**Computed formation energy and net spin moment per atom for a set of crystals that contain germanium**

For each of the 11 crystals that contain germanium below, the formation energy and net spin moment per atom were calculated with PBE+U, using VASP.

| crystal | structure | formation energy (eV/atom) | net moment per atom (μB) |
|---|---|---|---|
| Gd5Ge2B8 | P4/mbm | -0.63 | 2.38 |
| Gd3Zn4Ge4 | Immm | -0.47 | 2.00 |
| NaGd3GeS7 | P6_3 | -1.79 | 1.75 |
| EuCoGe2 | Immm | -0.38 | 1.74 |
| Li2FeGe2O6 | Fdd2 | -2.14 | 0.36 |
| K2NiGeO4 | Pc | -1.86 | 0.25 |
| Mn3Al2Ge4O14 | P321 | -2.30 | 0.22 |
| Ba3FeGe5O14 | P1 | -2.48 | 0.17 |
| VIn6Ge2O9 | I4/mmm | -1.50 | 0.17 |
| Ba3NiGe5O14 | P321 | -2.45 | 0.09 |
| RbCrGeO4 | P6_3 | -2.05 | 0.00 |

Of the crystals listed, EuCoGe2 has the highest formation energy (-0.38 eV/atom) and Ba3FeGe5O14 the lowest (-2.48 eV/atom). As a rule, though not always, a higher formation energy comes with a larger net spin moment per atom. VIn6Ge2O9 does not follow this pattern: its formation energy is higher than that of Li2FeGe2O6 (-1.50 eV/atom against -2.14 eV/atom), yet its net spin moment per atom is smaller (0.17 μB against 0.36 μB). The same departure is seen for RbCrGeO4 relative to Ba3FeGe5O14, where RbCrGeO4 has the higher formation energy (-2.05 eV/atom against -2.48 eV/atom) and yet a net spin moment per atom that is smaller (0.00 μB versus 0.17 μB). Crystals that contain oxygen, of which there are 7, have a mean formation energy of -2.11 eV/atom. The rest average -0.82 eV/atom.